Calculated elastic constant C12 and Young's modulus for crystals that contain nickel

The table lists the elastic constant C12 and Young's modulus of 21 crystals that contain nickel, calculated with SevenNet-0 in SevenNet 0.13.0.

```
crystal       structure  C12 (GPa)  Young's modulus (GPa)
Co3Ni3Ir            R3m     237.72                  199.5
Ni3RuSi2          P-3m1     232.65                   71.4
TaCo2Ni            R-3m     227.39                  147.9
CoNiPt             P3m1     200.15                  206.5
Nb4NiSn          P4/mcc     159.37                   80.2
FeNi3        Cu3Au type     152.21                  148.2
CoNiPtSi6          P3m1     144.74                   50.3
MnFe2Ni9          P-3m1     143.69                  157.6
Ni4PtSi10          R-3m     142.69                   50.8
Ni3SeO6              R3     131.82                  179.7
NiCu2Ag          I4/mmm     126.13                   73.9
Al2NiPt          I4/mmm     125.67                   63.9
CoNi8            I4/mmm     123.91                  216.4
Fe2Co5Ni3          P3m1     119.42                  176.9
Mg2Ni3B            R-3m     117.14                  136.6
Al6Co2Ni          P-3m1     103.24                  116.5
BeFeNi2          P4/mmm     102.17                   81.0
FeCo4Ni            P3m1      95.96                  159.5
MgZrNi2Sb2          R3m      81.80                   86.4
NiAu2Sn3           R-3c      78.75                   31.4
Mn2NiCuBiSb       P-4m2      72.33                   59.8
```

Sorting the rows by Young's modulus leaves the elastic constant C12 without any recognisable pattern. Co3Ni3Ir has the highest elastic constant C12 in the table, 237.72 GPa, and Mn2NiCuBiSb has the lowest elastic constant C12, 72.33 GPa. With a Young's modulus of 147.9 GPa for TaCo2Ni and 148.2 GPa for FeNi3, the two are close, yet their elastic constants C12 differ: 227.39 GPa against 152.21 GPa.